### Calculated bulk modulus and Young's modulus of crystals of space group P-3m1

This table collects PET-MAD-S 1.6 results for the bulk modulus and Young's modulus of 12 crystals of space group P-3m1. I performed the calculations with UPET 0.3.1.

| crystal | bulk modulus (GPa) | Young's modulus (GPa) |
|---|---|---|
| Ta2SnPbS4 | 68.1 | 69.45 |
| CaCd2Sb2 | 42.1 | 54.62 |
| YIn2N3 | 167.2 | 241.22 |
| TaMo2N3 | 291.4 | 440.77 |
| CsTlI2 | 12.2 | 12.98 |
| ZrMoN2 | 261.6 | 371.19 |
| InCu2Au | 103.9 | 68.98 |
| CsTlBr2 | 15.1 | 14.79 |
| BaSrMg4As4 | 46.5 | 86.67 |
| W2MoO9 | 212.5 | 294.24 |
| CsTlCl2 | 17.3 | 17.50 |
| La3Cd2Hg | 48.9 | 33.74 |

Crystals with a higher Young's modulus tend to have a higher bulk modulus as well. An exception is found for BaSrMg4As4 and InCu2Au: the Young's modulus of BaSrMg4As4 is higher (86.67 GPa against 68.98 GPa), yet its bulk modulus is lower (46.5 GPa against 103.9 GPa). The 3 crystals that contain molybdenum have a mean Young's modulus of 368.73 GPa, against 66.66 GPa for the rest.